# Crystals that contain fluorine compared by formation energy and maximum atomic spin moment

Listed here are 15 crystals that contain fluorine with their formation energy and maximum atomic spin moment, all calculated at the PBE+U level using VASP.

```
crystal      structure  formation energy (eV/atom)  max. spin moment of an atom (μB)
CrCu2OF4          Cmcm                      -2.011                              3.00
VTl5F9          Pmc2_1                      -2.419                              0.99
VNiCuF6         P4_2nm                      -2.442                              2.20
Cs2RbNi2F9    P6_3/mmc                      -2.477                              2.29
VCdCuF6          P-31c                      -2.488                              1.99
Rb3Co2F9      P6_3/mmc                      -2.632                              3.23
NaMnNiF6          C2/c                      -2.659                              3.88
RbGaCoF6          Imma                      -2.826                              2.79
CsRbFe2F8       P4/nmm                      -2.857                              4.40
NbVO2F3            P-1                      -3.075                              1.89
Cs2VMnF8          P2/c                      -3.093                              3.86
Ba2CrCo2F12        P-1                      -3.173                              3.04
Hf2MnTlF11        C2/m                      -3.660                              4.70
GdZrF7            P2_1                      -4.266                              6.83
EuGd2F8           C2/m                      -4.321                              6.84
```

Crystals with a higher formation energy tend to have a smaller maximum atomic spin moment. Not every pair fits. CrCu2OF4 has a formation energy of -2.011 eV/atom and NbVO2F3 one of -3.075 eV/atom, yet the maximum atomic spin moment of CrCu2OF4 (3.00 μB) is larger than that of NbVO2F3 (1.89 μB). The formation energy ranges from -4.321 eV/atom for EuGd2F8 to -2.011 eV/atom for CrCu2OF4.